Crystals of four elements and their effective electron mass and minimum direct gap

The table lists the effective electron mass and minimum direct gap of 9 crystals of four elements. All values were calculated with PBEsol in VASP.

| crystal | electron mass (mₑ) | minimum direct gap (eV) |
|---|---|---|
| Al2Ga2SiO8 (Cm) | 0.36 | 3.377 |
| MgAg2SnS4 (I-4) | 0.14 | 0.692 |
| LaYSc2O6 (R32) | 0.85 | 3.909 |
| CdCu2SiSe4 (I-42m) | 0.05 | 0.347 |
| Ga2In3AsP4 (R3m) | 0.05 | 0.438 |
| Cs2NaScCl6 (Fm-3m) | 2.67 | 3.968 |
| ZnAl4CdSe8 (C2) | 0.18 | 2.070 |
| Mg3CdTe2Se2 (Pm) | 0.15 | 1.144 |
| BaHfP2O8 (P-3m1) | 0.68 | 4.553 |

Crystals with a larger minimum direct gap mostly have a larger effective electron mass. One exception is BaHfP2O8. It has a larger minimum direct gap than LaYSc2O6 (4.553 eV against 3.909 eV), but a smaller effective electron mass (0.68 mₑ against 0.85 mₑ). LaYSc2O6 and Cs2NaScCl6 are close in minimum direct gap (3.909 eV and 3.968 eV). They are far apart in effective electron mass (0.85 mₑ and 2.67 mₑ).